### Computed band gap, Young's modulus and volume per atom for a set of crystals of space group I-4m2

Table 1 gives calculated values of band gap, Young's modulus and volume per atom for 6 crystals of space group I-4m2. The calculations used r2SCAN and were run in VASP 6.6.1.

```
crystal	band gap (eV)	Young's modulus (GPa)	volume per atom (Å³)
Th2SiGeO8	5.1	157.97	13.956
In2BAsP2	0.2	100.73	21.180
In3As2N	0.0	82.36	23.494
GaIn2Bi2P	0.0	59.99	31.763
Mg3Hg2S5	1.4	49.54	23.948
Sc2AgAsSe2	1.3	24.02	27.817
```

At 157.97 GPa, the Young's modulus of Th2SiGeO8 is the highest in the set. At 24.02 GPa, that of Sc2AgAsSe2 is the lowest. Where the Young's modulus is higher, the volume per atom is usually smaller. The trend does not hold for GaIn2Bi2P relative to Mg3Hg2S5. The Young's modulus is higher for GaIn2Bi2P (59.99 GPa) than for Mg3Hg2S5 (49.54 GPa). The volume per atom of GaIn2Bi2P (31.763 Å³) is nonetheless larger than that of Mg3Hg2S5 (23.948 Å³).